The values below are calculated with vdW-DF in SIESTA 5.4.2 and cover the effective hole mass, band gap and effective electron mass of 7 crystals that contain niobium. Before these calculations, the crystal structures are relaxed with PBEsol. The mean atomic mass follows from the formula alone and is not a result of the calculations.

```
crystal,mean atomic mass (u),hole mass (mₑ),band gap (eV),electron mass (mₑ)
Sr5Ta2Nb2O15 (P-3m1),51.1,1.5,3.19,0.7
BaSr4Ta2Nb2O15 (P3m1),53.1,1.5,3.21,0.8
Ba2Sr3Ta2Nb2O15 (P3m1),55.2,1.5,3.20,0.8
Ba3Sr2Ta2Nb2O15 (P3m1),57.3,1.5,3.20,0.8
Ba5Ta2Nb2O15 (P-3m1),61.4,1.5,3.24,0.9
YNbPb2O6 (Amm2),69.2,0.7,2.98,0.5
LaNbPb2O6 (Amm2),74.2,1.0,2.64,0.6
```

The largest effective electron mass belongs to Ba5Ta2Nb2O15, with 0.9 mₑ. At the other end, the effective electron mass of YNbPb2O6 is smallest, with 0.5 mₑ. A larger effective electron mass largely goes together with a larger band gap, though not for every pair of crystals. Compared with YNbPb2O6, LaNbPb2O6 has a larger effective electron mass (0.6 mₑ against 0.5 mₑ) but a smaller band gap (2.64 eV against 2.98 eV), contrary to the trend. The 4 crystals that contain barium have a mean effective electron mass of 0.8 mₑ, and the others one of 0.6 mₑ.